**Density, density of states near the Fermi level and mean nearest-neighbour distance for crystals that contain nitrogen**

For 11 crystals that contain nitrogen, I calculated the density, density of states near the Fermi level and mean nearest-neighbour distance with PBE, using VASP. The values are collected below. PBE usually gives volumes slightly larger than measured, and therefore densities slightly too low.

| crystal | structure | density (g/cm³) | DOS within 0.2 eV of the Fermi level (states/eV per atom) | mean nearest-neighbour distance (Å) |
|---|---|---|---|---|
| Ga3InSbN3 | Pmm2 | 6.3 | 0.13 | 2.134 |
| AlIn4AsN4 | Imm2 | 6.1 | 0.15 | 2.172 |
| Hf3TiCN3 | P4mm | 11.5 | 0.33 | 2.192 |
| ZrHfTi2N4 | P4mm | 8.0 | 0.40 | 2.119 |
| Zr3TiN4 | Pm-3m | 6.8 | 0.40 | 2.264 |
| TiNbVN3 | P3m1 | 6.6 | 0.45 | 2.134 |
| TaNb4C2N3 | P-6m2 | 9.2 | 0.45 | 2.229 |
| Hf2TiMoN4 | R3m | 10.7 | 0.47 | 2.193 |
| TlSn3N | Pm-3m | 8.1 | 0.59 | 2.657 |
| TiNbN2 | P3m1 | 5.5 | 0.71 | 1.983 |
| TiCrN | Cmmm | 5.7 | 0.91 | 1.973 |

At the upper end of the density values is Hf3TiCN3 with 11.5 g/cm³. At the lower end is TiNbN2 with 5.5 g/cm³. There is a general tendency for the mean nearest-neighbour distance to be larger in crystals whose density is higher, with some departures. Compare Hf3TiCN3 with Zr3TiN4. The density is 11.5 g/cm³ for Hf3TiCN3 and 6.8 g/cm³ for Zr3TiN4, so it is higher for Hf3TiCN3, yet the mean nearest-neighbour distance of Hf3TiCN3, 2.192 Å, is smaller than the 2.264 Å of Zr3TiN4. A mean density of 10.1 g/cm³ is found for the 3 crystals that contain hafnium, compared with 6.8 g/cm³ for the remainder.